**Crystals of space group Cmmm: mean nearest-neighbour distance and density**

The table below gives the mean nearest-neighbour distance and density of 18 crystals of space group Cmmm, calculated with GFN1-xTB in tblite. The column for mean atomic mass requires no calculation, since it follows from the formula.

```
crystal  mean atomic mass (u)  mean nearest-neighbour distance (Å)  density (g/cm³)
TaNbW12                177.14                               2.7849           17.573
NbW7                   172.47                               2.7820           16.909
TaW7                   183.48                               2.7781           17.893
TiW7                   166.84                               2.7564           16.562
Ga4As3N                 64.71                               2.5108            6.230
TiMoS4                  45.34                               2.3807            3.969
TiNbS4                  44.84                               2.3569            3.995
Ti4C3O                  30.44                               2.1294            5.153
ScTi3C4                 29.58                               2.1275            4.898
Ti4C3                   32.50                               2.1087            4.865
Ti4CN3                  30.69                               2.1050            5.447
Ti2CN                   30.44                               2.0919            5.301
ScTi3N4                 30.57                               2.0847            5.445
Ti8CN7                  30.81                               2.0766            5.513
V4C3O                   31.98                               2.0553            6.052
V4C3                    34.26                               2.0420            5.864
Ru3PbO8                 53.20                               1.9513            7.635
IrRu3O8                 51.95                               1.9082            7.998
```

There is a general tendency for the mean atomic mass to be higher where the density is higher. An exception can be seen in Ti4CN3, whose density (5.447 g/cm³) is higher than that of TiMoS4 (3.969 g/cm³), while its mean atomic mass (30.69 u) is lower than that of TiMoS4 (45.34 u). Although the atoms of TiMoS4 are heavier, it is the less dense of the two. Its volume per atom of 18.971 Å³, compared with 9.354 Å³ for Ti4CN3, more than offsets the extra mass. Another exception is ScTi3N4, whose density of 5.445 g/cm³ is higher than that of TiNbS4 (3.995 g/cm³), while its mean atomic mass (30.57 u) is nonetheless lower than the value for TiNbS4 (44.84 u). TiNbS4 is less dense than ScTi3N4 even though its atoms are heavier. The reason is that they take up more room, with a volume per atom of 18.635 Å³ against 9.323 Å³.